For 12 crystals of space group P3m1 that contain hydrogen, the volume per atom, lattice parameter c and density were calculated with LDA using GPAW 26.7.0. The results are collected in the following table. The mean atomic mass is derived from the formula alone and does not come from the calculations.

| crystal | volume per atom (Å³) | mean atomic mass (u) | c (Å) | density (g/cm³) |
|---|---|---|---|---|
| BaAlGeH | 20.207 | 59 | 5.0433 | 4.89 |
| BaGaGeH | 20.013 | 70 | 5.0373 | 5.82 |
| BaAlSiH | 19.893 | 48 | 5.0286 | 4.04 |
| SrAlGeH | 18.211 | 47 | 4.7707 | 4.29 |
| SrGaGeH | 18.045 | 58 | 4.7924 | 5.31 |
| SrAlSiH | 17.866 | 36 | 4.7309 | 3.34 |
| CaGaGeH | 16.456 | 46 | 4.5822 | 4.63 |
| CaAlSiH | 16.200 | 24 | 4.4645 | 2.46 |
| CaGeBH | 12.650 | 31 | 4.4370 | 4.09 |
| InH2N | 12.090 | 33 | 4.5695 | 4.49 |
| GaH2N | 9.987 | 21 | 4.5152 | 3.56 |
| AlH2N | 9.251 | 11 | 4.3918 | 1.93 |

In most cases, a crystal with a larger volume per atom also has a higher mean atomic mass. The tendency does not hold for CaAlSiH and InH2N. Although the volume per atom of CaAlSiH is larger (16.200 Å³, compared with 12.090 Å³), its mean atomic mass of 24 u is lower than the 33 u of InH2N.